# Table of longitudinal speed of sound and mean nearest-neighbour distance: crystals that contain indium

The longitudinal speed of sound and mean nearest-neighbour distance of 9 crystals that contain indium were computed in GPAW at the PBEsol level and are listed here. Such calculations leave open whether all of these crystals can be made. A few exist only on paper.

```
crystal,structure,longitudinal speed of sound (km/s),mean nearest-neighbour distance (Å)
ScInN2,P3m1,6.18,2.11
Cs2InAgF6,Fm-3m,3.52,2.34
In4AsP3,I-42m,4.61,2.55
Li2AlInTe4,I-4,3.11,2.67
InNiSb,half-Heusler,4.21,2.67
Ga3InSb4,P-43m,3.87,2.68
Cs2InAgCl6,Fm-3m,3.44,2.77
In2Te5,I4/m,2.57,2.85
Cs2InAgBr6,Fm-3m,2.96,2.93
```

In most pairs, the crystal with the larger mean nearest-neighbour distance has the lower longitudinal speed of sound. The tendency fails for InNiSb and Cs2InAgF6. Although InNiSb has the larger mean nearest-neighbour distance, 2.67 Å against 2.34 Å, its longitudinal speed of sound of 4.21 km/s is higher than the 3.52 km/s of Cs2InAgF6.